# Films with (010) faces that contain oxygen, with calculated electron affinity and minimum direct gap

The table below gives electron affinity and minimum direct gap for 9 films with (010) faces that contain oxygen, calculated with r2SCAN using the unnamed code. The atomic positions and cell shapes were taken from a prior relaxation with PBE.

```
crystal	crystal structure	film	electron affinity (eV)	minimum direct gap (eV)
BaAu2PbO4(010)	C2/m	3.8 Å	4.8	0.8
MgCd3O4(010)	Cm	7.1 Å	4.6	1.5
Ta2O5(010)	Pmmn	13.1 Å	4.4	2.6
MgZn2O3(010)	–	15 Å, Zn at the surface	4.3	2.0
Mg3Zn4Cd2O9(010)	–	15 Å, Cd at the surface	4.2	1.3
Mg2ZnCdO4(010)	Cm	8.4 Å	3.8	2.0
TaAlN2O(010)	Cc	12.2 Å	3.5	1.8
YTaPb2O6(010)	Amm2	9.3 Å	3.4	3.0
ZrO2(010)	P2_1/c	5.2 Å	1.3	2.7
```

Of the crystals listed, YTaPb2O6(010) has the largest minimum direct gap (3.0 eV) and BaAu2PbO4(010) the smallest (0.8 eV). Across the table, a larger minimum direct gap tends to go with a smaller electron affinity. Ta2O5(010) and TaAlN2O(010) are an example where the tendency fails: the minimum direct gap of Ta2O5(010) is larger (2.6 eV against 1.8 eV), and still its electron affinity, 4.4 eV, is larger than the 3.5 eV found for TaAlN2O(010). Of the crystals in the table, 3 contain tantalum. Their minimum direct gap averages 2.5 eV, while the other crystals average 1.7 eV.